This table covers 16 crystals that contain copper. For each crystal it gives the transverse speed of sound, Poisson's ratio, longitudinal speed of sound and shear modulus. The values come from calculations with PBEsol, run in VASP.

| crystal | structure | transverse speed of sound (km/s) | Poisson's ratio | longitudinal speed of sound (km/s) | shear modulus (GPa) |
|---|---|---|---|---|---|
| Al2Cu | CdI2 type | 3.519 | 0.2724 | 6.293 | 56.24 |
| AlCuRh2 | P4/mmm | 3.041 | 0.3200 | 5.910 | 88.79 |
| AlNiCu | P3m1 | 2.923 | 0.3277 | 5.775 | 58.51 |
| CoCu | P-3m1 | 2.915 | 0.3197 | 5.663 | 79.55 |
| Al3CuP2Te2 | P-4m2 | 2.830 | 0.3023 | 5.317 | 32.69 |
| NbCu | P4/mmm | 2.562 | 0.3554 | 5.409 | 58.24 |
| CoCu3 | Cu3Au type | 2.480 | 0.3536 | 5.212 | 57.25 |
| SrHfCu10 | P6/mmm | 2.299 | 0.3339 | 4.605 | 46.38 |
| GaCuSiSe4 | I-4 | 2.268 | 0.2549 | 3.954 | 25.73 |
| NbCu3Se3S | R3m | 2.195 | 0.2422 | 3.764 | 25.84 |
| Cu5W | P6_322 | 2.126 | 0.3773 | 4.789 | 51.39 |
| InCuSe2 | I-42d | 1.972 | 0.3404 | 4.008 | 22.49 |
| CuAg5Sn2 | Pmm2 | 1.662 | 0.3787 | 3.762 | 27.56 |
| CuAg2Sn | I-4m2 | 1.572 | 0.3939 | 3.757 | 24.28 |
| TlCuTe2 | P-4m2 | 1.516 | 0.3410 | 3.087 | 16.25 |
| AlCuIr | half-Heusler | 0.910 | 0.4753 | 4.194 | 8.70 |

In most cases, the crystal with the higher longitudinal speed of sound also has the higher transverse speed of sound. AlCuIr and NbCu3Se3S form an exception. AlCuIr has the higher longitudinal speed of sound of the two, with 4.194 km/s against 3.764 km/s. Its transverse speed of sound, however, is lower, with 0.910 km/s against 2.195 km/s. These results say nothing about whether each crystal can be made. Some are known only from calculations.